## Point defects in crystals that contain rhodium: substitution energy and density of states near the Fermi level

For 11 point defects in crystals that contain rhodium, the substitution energy and density of states near the Fermi level were obtained from r2SCAN calculations carried out with VASP 6.6.1, and the results are collected in the following table.

| crystal | crystal structure | defect | substitution energy (eV) | DOS within 0.4 eV of the Fermi level (states/eV per atom) |
|---|---|---|---|---|
| Al4RhRu3 | Im-3m | Pt-doped, cell of 32 atoms | -0.39 | 0.605 |
| ThRhSi3 | I4mm | Al-doped, cell of 25 atoms | -0.27 | 0.339 |
| Rh2WO6 | P4_2/mnm | Cr-doped, cell of 36 atoms | 1.59 | 0.250 |
| InRh | CsCl type | Cd-doped, cell of 32 atoms | 0.24 | 0.449 |
| AlRh | CsCl type | Pt-doped, cell of 32 atoms | 0.52 | 0.361 |
| Ti2Al2RhIrRu2 | I4mm | Ni-doped, cell of 32 atoms | 1.36 | 0.301 |
| Zr2Rh | I4/mcm | Pd-doped, cell of 24 atoms | 0.34 | 1.202 |
| LaRhSi | P2_13 | Sn-doped, cell of 24 atoms | 0.80 | 0.421 |
| MnAl2FeRh4 | P4/mmm | Ag-doped, cell of 32 atoms | 2.14 | 0.259 |
| LiRh2Si2 | P4/mbm | In-doped, cell of 30 atoms | 0.98 | 0.238 |
| Al4RhIr | P4/mmm | Mn-doped, cell of 24 atoms | 1.60 | 0.305 |

As a rule, those crystals whose density of states near the Fermi level is higher have a substitution energy that is lower. Not every pair follows the trend. Mn-doped Al4RhIr, whose density of states near the Fermi level is higher than that of In-doped LiRh2Si2 (0.305 states/eV per atom versus 0.238 states/eV per atom), has a substitution energy of 1.60 eV, which is higher than the 0.98 eV found for In-doped LiRh2Si2. The substitution energy is highest for Ag-doped MnAl2FeRh4, with 2.14 eV, and lowest for Pt-doped Al4RhRu3, with -0.39 eV. Defect energies are for neutral defects, with atoms exchanged with the pure elements.